We calculate the lattice parameters a of 12 crystals of space group P-3m1 that contain arsenic with LDA, using SIESTA 5.4.2, and collect the results in the table below. We take the mean atomic mass from the formula, not from the calculations.

```
crystal	a (Å)	mean atomic mass (u)
Ge2As2O5	3.238	42
Mg3As2	4.244	45
AlB2As3	3.367	46
AlBAs2	3.412	47
SrMg2As2	4.377	57
CaZn2As2	4.095	64
As3Se2S	3.924	69
BSbAs2	3.565	71
SrCu2As2	4.022	73
SrZn2As2	4.159	74
AlIn2As3	3.907	80
GaIn2As3	3.923	87
```

At the top of the range for lattice parameter a stands SrMg2As2 with 4.377 Å. At the bottom stands Ge2As2O5 with 3.238 Å. Across the table, lattice parameter a and mean atomic mass vary without a clear pattern between them. Averaging the lattice parameter a gives 3.448 Å over the 3 crystals that contain boron and 3.988 Å over the others.